## Table of work function and surface energy for films with (010) faces

The following table gives calculated values for 14 films with (010) faces: the work function and surface energy, obtained with PBE in CP2K.

| crystal | crystal structure | film | work function (eV) | surface energy (J/m²) |
|---|---|---|---|---|
| YNi(010) | Pnma | 8.2 Å | 3.34 | 1.291 |
| TaNbC2(010) | C2/m | 4.7 Å | 4.16 | 3.370 |
| TiPtGe2(010) | Pmc2_1 | 6.5 Å | 4.92 | 1.319 |
| W3Si5Ge(010) | Imm2 | 14.6 Å | 5.02 | 2.790 |
| NbW2(010) | Fmmm | 4.6 Å | 4.53 | 2.864 |
| Al3Ni2Cu(010) | Cmmm | 12.3 Å | 4.49 | 1.502 |
| TaWO4(010) | Cmmm | 3.6 Å | 5.16 | 1.318 |
| CuAuSn8(010) | C222 | 11.7 Å | 4.14 | 0.333 |
| ZrTa4C5(010) | Immm | 4.5 Å | 3.31 | 1.811 |
| HfTiSi2(010) | Pmc2_1 | 10.3 Å | 3.99 | 2.413 |
| AuPtSn8(010) | C222 | 11.8 Å | 4.14 | 0.333 |
| CoNiSiGe(010) | Pmc2_1 | 5.9 Å | 4.37 | 1.948 |
| TaNbAsP(010) | Imm2 | 6.9 Å | 4.82 | 2.411 |
| PdSi(010) | Pnma | 6.9 Å | 4.65 | 1.338 |

No clear connection between the work function and the surface energy can be read from this table. Compare NbW2(010) and Al3Ni2Cu(010). With a work function of 4.53 eV and 4.49 eV, they are almost alike in this respect, yet the surface energy is 2.864 J/m² for NbW2(010) and 1.502 J/m² for Al3Ni2Cu(010).